**Electron affinity and band gap across sheets that contain tin**

The table lists the electron affinity and band gap of 8 sheets that contain tin, calculated with HSE06 in VASP 6.6.1. All crystal structures used here come from an earlier relaxation with PBE.

\begin{tabular}{lrr}
\hline
crystal & electron affinity (eV) & band gap (eV) \\
\hline
Zr3SnS8 & 6.3 & 0.890 \\
GeSn2Se6 & 5.3 & 1.128 \\
ZrSn2S6 & 5.7 & 1.838 \\
GeSnS2 & 2.9 & 2.316 \\
HgSnBr6 & 5.0 & 2.896 \\
ZnSnBr6 & 5.0 & 3.045 \\
CdSnBr6 & 5.0 & 3.058 \\
BaSn2PbF8 & 1.4 & 5.407 \\
\hline
\end{tabular}

Crystals with a larger band gap tend to have a smaller electron affinity. Despite a band gap of 3.045 eV, larger than the 2.316 eV of GeSnS2, ZnSnBr6 has an electron affinity of 5.0 eV, which is larger than the 2.9 eV of GeSnS2. Mean band gap: 1.681 eV for the 3 crystals that contain sulfur, 3.107 eV for the others. The largest band gap in the table belongs to BaSn2PbF8 (5.407 eV), the smallest to Zr3SnS8 (0.890 eV).